Calculated density and mean nearest-neighbour distance of crystals that contain niobium

The values of density and mean nearest-neighbour distance in this table are calculated, not measured. They come from LDA runs in SIESTA 5.4.2 for 10 crystals that contain niobium. Mean atomic masses are taken from the formulas.

| crystal | structure | density (g/cm³) | mean atomic mass (u) | mean nearest-neighbour distance (Å) |
|---|---|---|---|---|
| TaNb2Cr3C6 | P-6 | 7.87 | 49.6 | 1.96 |
| ZrHf2NbO8 | Amm2 | 8.81 | 55.8 | 2.06 |
| HfNbC2 | P4/mmm | 10.77 | 73.9 | 2.24 |
| NbSeS | R3m | 5.76 | 68.0 | 2.50 |
| TaNb5P6 | Amm2 | 7.49 | 69.3 | 2.51 |
| NbW3Se8 | Pmm2 | 8.92 | 106.3 | 2.53 |
| NbW2MoSe8 | Pmm2 | 8.26 | 99.0 | 2.54 |
| NbSbCl | R3m | 6.27 | 83.4 | 2.64 |
| NaNbAg2Te4 | I-42m | 5.38 | 105.3 | 2.69 |
| HfNbSn2Te8 | Cm | 7.26 | 127.5 | 2.83 |

Where the mean nearest-neighbour distance is larger, the mean atomic mass is mostly higher too. NbSbCl and NbW3Se8 do not fit the tendency. The mean nearest-neighbour distance is 2.64 Å for NbSbCl and 2.53 Å for NbW3Se8. The mean atomic mass is 83.4 u for NbSbCl and 106.3 u for NbW3Se8, so the mean atomic mass of NbSbCl is lower. The mean nearest-neighbour distance hardly separates NbSeS (2.50 Å) from NbW3Se8 (2.53 Å). The mean atomic mass does, with 68.0 u against 106.3 u.